## Calculated band gaps for crystals of space group P4mm

Using PW91 in SIESTA, the band gaps were calculated for 6 crystals of space group P4mm, and the results are tabulated below. All structures were relaxed with PBEsol before these calculations. Unlike the other columns, the mean atomic mass comes from the formula alone.

| crystal | mean atomic mass (u) | band gap (eV) |
|---|---|---|
| Sr2ZrHfO6 | 54.1 | 3.429 |
| Cs2LiInCl4 | 66.2 | 3.044 |
| AlBiO3 | 56.8 | 1.878 |
| CoPt2RuSi8 | 64.6 | 0.000 |
| Mn2Cu2BiAs | 86.8 | 0.000 |
| TiCoAg2 | 80.6 | 0.000 |

Where the mean atomic mass is higher, the band gap is mostly smaller. Compare Cs2LiInCl4 with AlBiO3: the mean atomic mass is 66.2 u against 56.8 u, so higher for Cs2LiInCl4, while the band gap of Cs2LiInCl4 is larger, 3.044 eV against 1.878 eV.

PW91 tends to give band gaps below the measured values.